## Calculated band gaps for crystals with the half-Heusler structure

The table lists band gaps for 10 crystals with the half-Heusler structure, calculated with PBEsol in FLEUR. Mean atomic mass is taken from the formula alone.

```
crystal,band gap (eV),mean atomic mass (u)
ScAuSn,0.146,120.21
BaIBr,4.046,114.71
HfCoSi,0.000,88.50
ScNiSb,0.279,75.14
NiPdSi,0.000,64.40
VNiAs,0.000,61.52
VRuSi,0.000,60.03
VNiSi,0.000,45.91
TiNiSi,0.793,44.88
LiMgN,2.373,15.08
```

Between band gap and mean atomic mass the table shows no evident link. Mean band gap: 0.159 eV for the 5 crystals that contain silicon, 1.369 eV for the others.